**Density, mean nearest-neighbour distance and formation energy of crystals of space group I-42d**

The table below lists the density, mean nearest-neighbour distance and formation energy of 9 crystals of space group I-42d, all calculated with MACE-MPA-0+D3(BJ) in MACE 0.3.16.

\begin{tabular}{lrrr}
\hline
crystal & density (g/cm³) & mean nearest-neighbour distance (Å) & formation energy (eV/atom) \\
\hline
GaAgSe2 & 5.6 & 2.48 & -0.437 \\
MgGeP2 & 3.1 & 2.37 & -0.297 \\
Ga2GeS & 4.6 & 2.41 & -0.314 \\
MgSiN2 & 3.2 & 1.84 & -1.336 \\
CO2 & 3.1 & 1.40 & -1.114 \\
Mg2GeO4 & 3.6 & 1.83 & -2.510 \\
GeO2 & 3.6 & 1.76 & -1.809 \\
SnO2 & 3.8 & 1.97 & -1.494 \\
SiO2 & 2.2 & 1.63 & -2.989 \\
\hline
\end{tabular}

The highest formation energy in the table was found for MgGeP2 (-0.297 eV/atom), the lowest formation energy for SiO2 (-2.989 eV/atom). The mean nearest-neighbour distance and the formation energy mostly rose together: crystals with a larger mean nearest-neighbour distance generally showed a higher formation energy. Against this tendency, Mg2GeO4 had a larger mean nearest-neighbour distance than CO2 (1.83 Å against 1.40 Å) but a formation energy that was lower (-2.510 eV/atom against -1.114 eV/atom).